A table of density of states near the Fermi level, mean nearest-neighbour distance and density for crystals that contain hafnium

Take 15 crystals that contain hafnium. Their density of states near the Fermi level, mean nearest-neighbour distance and density were worked out with r2SCAN in VASP 6.6.1, and that is what the table shows. The mean atomic mass isn't a result of the calculations. It follows directly from the formula.

```
crystal     structure  DOS within 0.2 eV of the Fermi level (states/eV per atom)  mean nearest-neighbour distance (Å)  mean atomic mass (u)  density (g/cm³)
HfAu2          I4/mmm                                                       0.47                                 2.89                   191             17.3
Hf2Rh          I4/mcm                                                       1.10                                 2.76                   153             13.2
ZrHfWC          P-6m2                                                       0.81                                 2.41                   116             11.8
ZrHf2AsC          R3m                                                       0.47                                 2.46                   107             10.0
Sc2HfNbAg4       Pmm2                                                       0.96                                 2.90                    99              8.7
HfTa3N4          C2/m                                                       0.28                                 2.24                    97             14.6
Hf4WC5           R-3m                                                       0.18                                 2.27                    96             13.3
Hf2NiPtSi4         Pm                                                       0.26                                 2.50                    90             10.2
HfTaRu4Si4     P4/mmm                                                       0.47                                 2.46                    88              9.7
Hf3Nb2N5         R-3m                                                       0.33                                 2.23                    79             11.8
HfRuN2          P-3m1                                                       0.41                                 2.15                    77             11.6
HfTiCN          I-4m2                                                       0.29                                 2.20                    63              9.5
HfTi3N2          Amm2                                                       0.45                                 2.10                    58              7.4
HfTi3N4        I4/mmm                                                       0.41                                 2.15                    47              7.8
HfTi4N5          R-3m                                                       0.41                                 2.14                    44              7.3
```

The mean nearest-neighbour distance and the mean atomic mass go the same way on the whole, in that the larger the one, the higher the other, as a rule rather than without fail. An exception is Hf2NiPtSi4: its mean nearest-neighbour distance is larger than that of ZrHfWC (2.50 Å against 2.41 Å), yet its mean atomic mass is lower (90 u against 116 u). We see the same kind of exception again with HfTaRu4Si4 and HfTa3N4. Here HfTaRu4Si4 has the larger mean nearest-neighbour distance, 2.46 Å against 2.24 Å for HfTa3N4, so you might expect its mean atomic mass to follow, but the mean atomic mass of HfTaRu4Si4 is lower, at 88 u compared with 97 u. These calculations don't tell us whether all of these crystals can actually be made, and some of them exist only on paper.